Each row is one of 15 crystals that contain indium. The Debye temperature and bulk modulus come from calculations with MACE-MPA-0. The program was MACE.

```
crystal	structure	elastic Debye temperature (K)	bulk modulus (GPa)
In2PbO4	Cc	190	33
AlGa2In2Sb3As2	Cm	227	48
La4InTe3	I4/mmm	194	48
In4As3P	R3m	226	56
Al2In2Sb2PN	P3m1	242	60
AlGaIn2Se6	R3	188	61
In5As2P2N	R3m	244	66
MgAl10In	C2/m	332	72
InAuPd2Sn	P3m1	183	86
ZrIn2N3	Immm	337	139
ScAl2InCd2O8	Pm	401	146
Y2InN3	P-3m1	499	154
AlInO3	Imma	596	179
VInO3	R3c	470	180
Sc3InN4	C2/m	711	184
```

Sc3InN4 has the highest bulk modulus in the table, at 184 GPa. In2PbO4 has the lowest bulk modulus, at 33 GPa. Here Debye temperature and bulk modulus mostly rise together. A higher Debye temperature usually comes with a higher bulk modulus. AlGa2In2Sb3As2 and InAuPd2Sn break the pattern. With 227 K against 183 K, AlGa2In2Sb3As2 has the higher Debye temperature. Its bulk modulus of 48 GPa is lower than the 86 GPa of InAuPd2Sn. MgAl10In has a Debye temperature of 332 K, and ZrIn2N3 one of 337 K. That is nearly the same. Yet the bulk modulus is 72 GPa for MgAl10In and 139 GPa for ZrIn2N3. 3 crystals in the table contain arsenic. Their mean bulk modulus is 57 GPa. The rest average 112 GPa.